This section reports the density and band gap of 10 crystals that contain germanium. The values were computed at the PW91 level using VASP. The mean atomic mass is not a calculated result. It follows directly from the chemical formula.

| crystal | structure | density (g/cm³) | band gap (eV) | mean atomic mass (u) |
|---|---|---|---|---|
| GePb7 | P-43m | 7.70 | 0.00 | 190 |
| Zn2SiGeN4 | Pc | 5.33 | 2.38 | 36 |
| CdAuGe8 | Cmmm | 6.80 | 0.00 | 89 |
| SiGe | Pmma | 3.78 | 0.26 | 50 |
| TiNbSi2Ge2 | F222 | 6.13 | 0.00 | 57 |
| W2MoSiGe5 | C2 | 10.34 | 0.00 | 95 |
| NaAlGe | P4/nmm | 3.12 | 0.00 | 41 |
| SiGe | Pmna | 3.78 | 0.45 | 50 |
| ZnGeN2 | Pna2_1 | 5.87 | 1.68 | 42 |
| Si3Ge5 | P3m1 | 4.12 | 0.29 | 56 |

Crystals with a higher mean atomic mass tend to have a smaller band gap. Si3Ge5 and NaAlGe run against this tendency. Si3Ge5 has the higher mean atomic mass (56 u against 41 u), yet its band gap is larger (0.29 eV against 0.00 eV).

PW91 usually gives volumes slightly larger than measured ones. The calculated densities are therefore slightly too low. These calculations say nothing about whether every crystal listed can be made. Some of the crystals exist only on paper.